In this experiment 10 crystals of three elements were calculated with PBEsol in VASP, and their volume per atom, minimum direct gap and effective hole mass are set out below. The mean atomic mass is fixed by the composition and is not an outcome of the calculations.

| crystal | volume per atom (Å³) | mean atomic mass (u) | minimum direct gap (eV) | hole mass (mₑ) |
|---|---|---|---|---|
| Mg3Al2N4 (C2/c) | 10.8 | 20.3 | 2.779 | 0.7 |
| HfSn2O6 (P-3m1) | 10.9 | 56.9 | 2.286 | 1.3 |
| Sr2Zr7O16 (R-3) | 12.6 | 42.8 | 4.195 | 3.1 |
| In3AsO6 (R3) | 12.7 | 51.5 | 2.177 | 2.5 |
| Sc7GaN8 (P-6m2) | 12.9 | 31.0 | 1.395 | 0.3 |
| LaScO3 (I4/mcm) | 13.0 | 46.4 | 3.209 | 0.8 |
| Al2Ga3P5 (R3m) | 20.2 | 41.8 | 1.787 | 0.3 |
| GaB2Sb3 (Cc) | 21.0 | 76.1 | 0.787 | 0.2 |
| Au3SbS3 (R3c) | 21.2 | 115.5 | 1.001 | 0.4 |
| SnSeS (I2_12_12_1) | 29.0 | 76.6 | 1.352 | 0.4 |

The minimum direct gap and the volume per atom broadly run against each other: crystals whose minimum direct gap is larger mostly have a smaller volume per atom. Sr2Zr7O16 and Mg3Al2N4 do not fit the pattern. With 4.195 eV, Sr2Zr7O16 has a larger minimum direct gap than Mg3Al2N4 with 2.779 eV, yet the volume per atom of Sr2Zr7O16 (12.6 Å³) is larger than that of Mg3Al2N4 (10.8 Å³). Of the crystals in the table, SnSeS has the largest volume per atom, at 29.0 Å³, and Mg3Al2N4 the smallest, at 10.8 Å³.